**Crystals with the Heusler structure: lattice parameter a and elastic constant C44**

The table covers 10 crystals with the Heusler structure. Its columns give the lattice parameter a and elastic constant C44, computed with PBEsol in GPAW. The mean atomic mass is not a calculated result. It follows directly from the formula.

```
crystal  mean atomic mass (u)  a (Å)  C44 (GPa)
Ca2LiIn                  50.5  7.623       31.7
Ca2LiGa                  39.2  7.417       30.2
LaMg2Ag                  73.8  7.158       20.1
LuYCu2                   97.7  6.769       43.5
CaCdPd2                  91.3  6.645       48.0
Li2InCd                  60.3  6.584       44.1
LiAg2Sn                  85.3  6.550       48.2
Li2AlAg                  37.2  6.206       54.3
VFe2Sn                   70.3  5.912       73.9
AlFe2Mo                  58.7  5.795      124.2
```

Compare the elastic constant C44 with the lattice parameter a. In most cases the crystal whose elastic constant C44 is higher has the smaller lattice parameter a. Compare Ca2LiIn and LaMg2Ag. Ca2LiIn has the higher elastic constant C44, 31.7 GPa against 20.1 GPa. But its lattice parameter a, 7.623 Å, is larger than the 7.158 Å of LaMg2Ag. The highest elastic constant C44 belongs to AlFe2Mo, with 124.2 GPa. The lowest elastic constant C44 belongs to LaMg2Ag, with 20.1 GPa.